The table lists the effective hole mass and lattice parameter a of 6 crystals with the spinel structure, calculated with optB88-vdW in CP2K 2026.2.

```
crystal  hole mass (mₑ)    a (Å)
Sc2CdS4            0.44  10.8052
Y2CdS4             0.51  11.2719
Al2CdS4            0.71  10.3770
La2CdS4            0.71  11.8030
Ga2CdS4            0.74  10.5513
In2CdS4            1.02  11.0488
```

The calculated lattice parameter a was largest for La2CdS4 (11.8030 Å) and smallest for Al2CdS4 (10.3770 Å). No clear relation between lattice parameter a and effective hole mass was seen in this table. For Al2CdS4 10.3770 Å, Ga2CdS4 10.5513 Å, In2CdS4 11.0488 Å, in which one element moved down its group, the lattice parameter a went up at every step.